# Values of density of states near the Fermi level, formation energy, volume per atom and Fermi velocity in crystals of three elements

The table covers 15 crystals of three elements. Their density of states near the Fermi level, formation energy, volume per atom and Fermi velocity were obtained from calculations with MS2 in VASP 6.6.1.

| crystal | structure | DOS within 0.2 eV of the Fermi level (states/eV per atom) | formation energy (eV/atom) | volume per atom (Å³) | mean Fermi velocity (×10⁵ m/s) |
|---|---|---|---|---|---|
| ZrTiN2 | P4/mmm | 0.4 | −1.780 | 10.87 | 7.5 |
| Hf2SN | Pmm2 | 0.5 | −1.423 | 14.31 | 3.7 |
| TiNbN2 | P-6m2 | 0.6 | −1.388 | 10.25 | 2.4 |
| ZrCrN2 | P4/mmm | 0.3 | −1.229 | 10.67 | 6.0 |
| Hf2TeN | Pmm2 | 0.5 | −0.782 | 17.26 | 3.8 |
| NbCrN2 | P-6m2 | 0.5 | −0.719 | 9.56 | 1.9 |
| TiTaRu2 | P4/mmm | 0.7 | −0.569 | 14.83 | 3.4 |
| Pd2SiGe | P4mm | 0.2 | −0.439 | 14.65 | 7.6 |
| TiRh2W | P4/mmm | 0.8 | −0.418 | 14.41 | 4.4 |
| LiGa2Ru | Heusler | 0.4 | −0.374 | 13.29 | 7.2 |
| LiIn2Ru | Heusler | 0.5 | −0.198 | 16.60 | 6.5 |
| Li2MgCd | Heusler | 0.3 | −0.166 | 18.12 | 9.9 |
| GaInSb2 | C222 | 0.4 | −0.005 | 24.59 | 11.0 |
| TiTaW2 | P4/mmm | 1.2 | 0.012 | 16.01 | 4.9 |
| Ni2RuPb | Heusler | 1.0 | 0.377 | 13.78 | 2.0 |

Crystals with a higher density of states near the Fermi level tend to have a lower Fermi velocity. Compare TiTaW2 and NbCrN2: density of states near the Fermi level 1.2 states/eV per atom and 0.5 states/eV per atom, Fermi velocity 4.9 ×10⁵ m/s and 1.9 ×10⁵ m/s. Despite the higher density of states near the Fermi level, TiTaW2 has the higher Fermi velocity. GaInSb2 has the highest Fermi velocity in the table (11.0 ×10⁵ m/s), and NbCrN2 has the lowest Fermi velocity (1.9 ×10⁵ m/s).